Crystals that contain mercury: density of states near the Fermi level, volume per atom and density

Using PBE in CP2K, we calculated the density of states near the Fermi level, volume per atom and density of 15 crystals that contain mercury, and the results are listed below. The column for mean atomic mass is taken from the formula of each crystal, not from the calculations. The volumes from PBE are usually slightly larger than measured, so the densities here are likely slightly low.

<table>
<tr><th>crystal</th><th>structure</th><th>DOS within 0.2 eV of the Fermi level (states/eV per atom)</th><th>volume per atom (Å³)</th><th>density (g/cm³)</th><th>mean atomic mass (u)</th></tr>
<tr><td>CuHgH2O2</td><td>P-4m2</td><td>0.177</td><td>11.692</td><td>7.1</td><td>50</td></tr>
<tr><td>AlHgO2</td><td>R-3m</td><td>0.430</td><td>12.175</td><td>8.9</td><td>65</td></tr>
<tr><td>Fe3HgC</td><td>Pm-3m</td><td>1.059</td><td>12.258</td><td>10.3</td><td>76</td></tr>
<tr><td>Ni3HgC</td><td>Pm-3m</td><td>0.822</td><td>11.742</td><td>11.0</td><td>78</td></tr>
<tr><td>Ca2MgHgPd</td><td>Imm2</td><td>0.574</td><td>25.645</td><td>5.3</td><td>82</td></tr>
<tr><td>Sc4HgPb</td><td>P-6m2</td><td>1.380</td><td>23.282</td><td>7.0</td><td>98</td></tr>
<tr><td>HgSiSb2</td><td>R3m</td><td>0.342</td><td>32.774</td><td>6.0</td><td>118</td></tr>
<tr><td>HgSnSe2</td><td>R-3m</td><td>0.372</td><td>26.228</td><td>7.6</td><td>119</td></tr>
<tr><td>NiHg</td><td>CsCl type</td><td>0.653</td><td>15.794</td><td>13.6</td><td>130</td></tr>
<tr><td>HgPb2TeS2</td><td>I4mm</td><td>0.308</td><td>29.946</td><td>7.5</td><td>134</td></tr>
<tr><td>NbHg</td><td>Pmma</td><td>0.895</td><td>19.512</td><td>12.5</td><td>147</td></tr>
<tr><td>Hg2TeSe</td><td>Amm2</td><td>0.367</td><td>29.230</td><td>8.6</td><td>152</td></tr>
<tr><td>Hg3PbTe2Se2</td><td>R3m</td><td>0.381</td><td>28.333</td><td>9.0</td><td>153</td></tr>
<tr><td>BaHgPb</td><td>C2/m</td><td>0.281</td><td>34.828</td><td>8.7</td><td>182</td></tr>
<tr><td>Hg2Bi</td><td>cubic Laves</td><td>0.510</td><td>27.520</td><td>12.3</td><td>203</td></tr>
</table>

Crystals with a higher mean atomic mass tend to have a larger volume per atom as well, though there are exceptions. Exceptions exist. Take NbHg: its mean atomic mass, 147 u, is higher than that of HgSiSb2, 118 u. Yet its volume per atom, 19.512 Å³, is smaller than that of HgSiSb2, 32.774 Å³. A mean volume per atom of 29.097 Å³ applies to the 4 crystals that contain lead, against 20.415 Å³ for all other entries. The table spans volume per atom values from 11.692 Å³ for CuHgH2O2 up to 34.828 Å³ for BaHgPb.